**Crystals of space group Pm: volume per atom, density and density of states near the Fermi level**

The table lists volume per atom, density and density of states near the Fermi level for 9 crystals of space group Pm, calculated with PBEsol in Quantum ESPRESSO 7.5. The mean atomic mass follows directly from the formula of each crystal and is not a result of the calculations.

```
crystal        volume per atom (Å³)  mean atomic mass (u)  density (g/cm³)  DOS within 0.2 eV of the Fermi level (states/eV per atom)
NiPt2IrSi4                    13.91                 94.18            11.24                                                        0.2
NiPdPt2Si4                    14.05                 83.45             9.86                                                        0.3
CoNi3Si3Ge                    12.03                 48.99             6.76                                                        0.3
CoNi2PtSi2Ge2                 13.11                 71.60             9.07                                                        0.3
NiCu2Sn                       13.26                 76.12             9.53                                                        0.4
TiPtIr2Si4                    14.80                 92.47            10.37                                                        0.5
NbMo3Si3Ge                    15.05                 67.21             7.41                                                        0.5
Ti3TaSi3Ge                    14.84                 60.18             6.73                                                        0.6
Zr2CoCu                       16.37                 76.23             7.73                                                        0.9
```

CoNi3Si3Ge has the smallest volume per atom in the table, at 12.03 Å³. The largest volume per atom, 16.37 Å³, is found for Zr2CoCu. Crystals with a larger volume per atom tend to have a higher density of states near the Fermi level. Against the trend, NiPt2IrSi4, although its volume per atom (13.91 Å³) is larger than that of CoNi3Si3Ge (12.03 Å³), has a density of states near the Fermi level of 0.2 states/eV per atom, which is lower than the 0.3 states/eV per atom of CoNi3Si3Ge. Likewise, NiPdPt2Si4 has a larger volume per atom than NiCu2Sn (14.05 Å³ and 13.26 Å³), but a lower density of states near the Fermi level (0.3 states/eV per atom and 0.4 states/eV per atom). The 5 crystals that contain nickel have a mean volume per atom of 13.27 Å³, the remaining ones a mean of 15.27 Å³.